For 16 crystals of space group C2/m we collect here the volume per atom, formation energy and density, obtained from calculations with PBEsol in VASP. Only the mean atomic mass is not a calculated quantity here. It is determined by the chemical formula.

```
crystal	mean atomic mass (u)	volume per atom (Å³)	formation energy (eV/atom)	density (g/cm³)
Nb3W4	144.87	16.3	-0.0714	14.738
HfTaC2	95.87	11.5	-0.8786	13.807
In2AgAu3	154.74	19.0	-0.0731	13.501
Hf5As5O2	108.25	16.7	-1.4354	10.752
CoNiAu2Sn4	123.30	19.1	-0.2368	10.739
Zr4Ta3N7	71.84	11.2	-1.5912	10.665
TaW2Si6	79.68	13.7	-0.4701	9.653
Ir3RuSi8	75.20	15.2	-0.4984	8.237
HfMoAs2O2	76.05	15.9	-1.4227	7.925
Hf2Zn2GeO8	52.95	11.9	-2.4084	7.369
Sn2Pb3Se2S3	111.31	25.9	-0.5003	7.126
Al3Ni2Cu3	48.62	12.2	-0.2954	6.603
CdBiS2Br	93.08	24.3	-0.6327	6.357
MgZn2O3	33.84	9.6	-1.8665	5.840
In2Ge2O7	44.26	13.0	-1.7210	5.645
Mg3ZnF8	24.19	11.1	-3.2510	3.622
```

In this set, no crystal exceeds Sn2Pb3Se2S3 in volume per atom (25.9 Å³), and none falls below MgZn2O3 (9.6 Å³). Crystals with a larger volume per atom mostly show a higher mean atomic mass too, even if a few do not follow this pattern. A counterexample is provided by Ir3RuSi8 and HfTaC2. With a volume per atom of 15.2 Å³, Ir3RuSi8 lies above HfTaC2 at 11.5 Å³, but its mean atomic mass, at 75.20 u, is lower than the 95.87 u found for HfTaC2.

Calculations of this kind do not tell us whether all of these crystals can be made, and some of them exist only on paper.